## Results for point defects in crystals that contain tin: outward shift of the neighbours and defect formation energy

The table lists the outward shift of the neighbours and defect formation energy of 8 point defects in crystals that contain tin. I calculated all values with rVV10 in the unnamed plane-wave code.

| crystal | crystal structure | defect | mean outward shift of neighbours (Å) | defect formation energy (eV) |
|---|---|---|---|---|
| GeSnSeS | Pm | S-on-Se antisite (next to 2 Ge and 1 Sn), cell of 32 atoms | -0.09 | -0.28 |
| Ge3SnTeSe3 | Pm | Sn-on-Ge antisite (site 2 of 3), cell of 32 atoms | 0.06 | -0.27 |
| TaSn2Se4S2 | P3m1 | Se-on-S antisite (next to 3 Sn), cell of 36 atoms | 0.02 | 0.32 |
| Ge2SnPbSe4 | Pm | Ge vacancy (site 1 of 2), cell of 31 atoms | 0.01 | 1.53 |
| CdSn5S6 | Pm | S-on-Sn antisite (site 3 of 5), cell of 24 atoms | 0.17 | 1.86 |
| Ti2Sn3Se4S6 | P3m1 | S vacancy (site 2 of 6), cell of 44 atoms | 0.40 | 2.00 |
| SnS | Pnma | Sn-on-S antisite, cell of 32 atoms | 0.19 | 3.90 |
| ZrSnS4 | P2/m | Zr vacancy, cell of 23 atoms | -0.22 | 6.39 |

In this set, the S vacancy in Ti2Sn3Se4S6 has the largest outward shift of the neighbours and the Zr vacancy in ZrSnS4 the smallest outward shift of the neighbours, with values of 0.40 Å and -0.22 Å. The outward shift of the neighbours does not follow the defect formation energy in any clear way here. The defects carry no charge, and each energy is for exchange of atoms with the pure elements.